The effective electron mass and minimum direct gap given here for 8 crystals of three elements are results of rVV10 calculations carried out with the unnamed plane-wave code.

```
crystal            electron mass (mₑ)  minimum direct gap (eV)
GePS3 (Pc)                      0.718                    2.209
H12C20S (P-1)                   0.888                    0.803
Cu2SO4 (Fddd)                   0.802                    1.248
GaB2N3 (R32)                    0.570                    0.419
H27C17S (P-1)                   4.123                    2.547
Sc2Ge2Se5 (P-3m1)               0.237                    0.837
AlBN2 (Pmma)                    0.478                    2.556
SiPS3 (Pc)                      0.634                    1.667
```

AlBN2 has the largest minimum direct gap of the table, 2.556 eV, and GaB2N3 the smallest, 0.419 eV. The minimum direct gap and the effective electron mass do not appear to be related in any clear way here. A similar minimum direct gap does not imply a similar effective electron mass: H27C17S and AlBN2 have 2.547 eV and 2.556 eV but 4.123 mₑ and 0.478 mₑ.